Listed below are 6 crystals of space group P31m that contain nitrogen with their longitudinal speed of sound, bulk modulus and lattice parameter a, as calculated with SevenNet-0 in SevenNet 0.13.0.

```
crystal        longitudinal speed of sound (km/s)  bulk modulus (GPa)  a (Å)
HfWN                                         4.84               260.3  5.316
Sc6Al3Ga2BN12                                7.74               153.0  5.667
Al3GaIn2P5N                                  5.68                80.0  6.678
TaNb5C3N3                                    6.84               286.8  5.369
Al5GaAs2N4                                   6.05                96.0  5.957
GaIn5As2N4                                   4.25                80.5  6.524
```

The table showed a tendency for crystals of higher bulk modulus to have a smaller lattice parameter a. An exception was TaNb5C3N3: its bulk modulus of 286.8 GPa was higher than the 260.3 GPa of HfWN, yet its lattice parameter a, 5.369 Å, was larger than that of HfWN, 5.316 Å. Of the crystals listed, Al3GaIn2P5N had the largest lattice parameter a, 6.678 Å, and HfWN had the smallest lattice parameter a, 5.316 Å.